Calculated outward shift of the neighbours, maximum shift of a host atom and defect formation energy of aluminium vacancies in crystals that contain phosphorus

For each of 13 aluminium vacancies in crystals that contain phosphorus, the table gives outward shift of the neighbours, maximum shift of a host atom and defect formation energy. The values come from calculations with PET-OMat-S, carried out in UPET.

```
crystal     crystal structure                                                                               defect  mean outward shift of neighbours (Å)  max. shift of a host atom (Å)  defect formation energy (eV)
Al6AsP5                    Pm                                           Al vacancy (site 2 of 6), cell of 23 atoms                                   0.0                          0.117                         4.925
Al2AsP                    R3m                                           Al vacancy (next to 4 P), cell of 31 atoms                                   0.3                          0.908                         3.667
Al4PN3                     Pm  Al vacancy (site 3 of 4), +1.5% biaxial strain in the (001) plane, cell of 31 atoms                                   0.3                          0.630                         4.793
AlPt5P                 P4/mmm                                                         Al vacancy, cell of 27 atoms                                   0.0                          0.025                         3.139
Al4Ga2As5P               P3m1                                           Al vacancy (site 4 of 4), cell of 35 atoms                                  -0.2                          0.261                         3.643
Al5B2P7                  Imm2                                           Al vacancy (site 1 of 3), cell of 27 atoms                                  -0.3                          0.553                         3.413
AlGa3As3P                Amm2                                                         Al vacancy, cell of 31 atoms                                  -0.2                          0.300                         3.378
Al4SbAsP2               P-42m                                                         Al vacancy, cell of 31 atoms                                  -0.3                          0.938                         3.349
AlIn3As2P2                 Pm                                                         Al vacancy, cell of 31 atoms                                  -0.1                          0.406                         4.114
Al3PN2                   P3m1                                           Al vacancy (site 6 of 6), cell of 35 atoms                                   0.4                          0.422                         0.709
Al8AsP7                  Pmm2                                           Al vacancy (site 5 of 6), cell of 31 atoms                                   0.4                          0.869                         4.102
AlGaInP3                 P3m1                                           Al vacancy (site 2 of 2), cell of 35 atoms                                   0.0                          0.142                         4.761
Al6Sb3AsP2               Pmm2                                           Al vacancy (site 6 of 6), cell of 47 atoms                                  -0.2                          0.462                         2.843
```

Of all entries, the Al vacancy in Al4SbAsP2 has the largest maximum shift of a host atom, 0.938 Å, and the Al vacancy in AlPt5P the smallest maximum shift of a host atom, 0.025 Å. A relation between maximum shift of a host atom and defect formation energy cannot be made out from these values. For the 3 entries that contain gallium, the mean maximum shift of a host atom is 0.234 Å, compared with 0.533 Å for all other entries. Defect energies are for neutral defects, with atoms exchanged with the pure elements.